The table below lists maximum gap near the Fermi level and maximum atomic spin moment for 16 point defects in crystals that contain scandium. All values were calculated with r2SCAN in VASP. The crystal structures had been relaxed beforehand with PBE, a different method from the one used here.

```
crystal,crystal structure,defect,max. gap near the Fermi level (eV),max. spin moment of an atom (μB)
ScInN2,R-3m,"N vacancy, cell of 27 atoms",1.7,0.072
YSc4N5,Immm,"Pb-doped, cell of 30 atoms",0.3,0.205
LaYScAlO6,R3,"Ba-doped, cell of 40 atoms",5.0,0.102
ScAlSb2,R3m,"Al vacancy, cell of 27 atoms",0.3,0.268
ScAl4InN6,Cm,25% Cd,1.6,0.207
Y3ScO6,R3,"Hf-doped, cell of 30 atoms",4.7,0.191
ScAlO3,R3c,"Al vacancy, cell of 39 atoms",4.5,0.464
Sc2CdS4,I-4,"Pb-doped, cell of 35 atoms",1.4,0.126
ScAl2Ga3N6,P31m,16.7% Pb,1.0,0.160
ScAl2InO6,R3,"Cd-doped, cell of 40 atoms",3.5,0.094
ScAlCl6,R-3,"Hg-doped, cell of 32 atoms",2.8,0.080
Sc2MnSe4,spinel,"Mn vacancy, cell of 27 atoms",1.1,4.294
ScGa2InO6,R3,"Cd-doped, cell of 40 atoms",2.9,0.110
ScFeBi2O6,R3,"Bi vacancy (site 2 of 2), cell of 29 atoms",0.9,4.054
Sc2AlGaO6,R3,"Zr-doped, cell of 40 atoms",4.9,0.245
MgScGaO4,R3m,"Mg-on-Ga antisite, cell of 28 atoms",3.7,0.282
```

In this set, the maximum atomic spin moment doesn't follow the maximum gap near the Fermi level in any clear direction.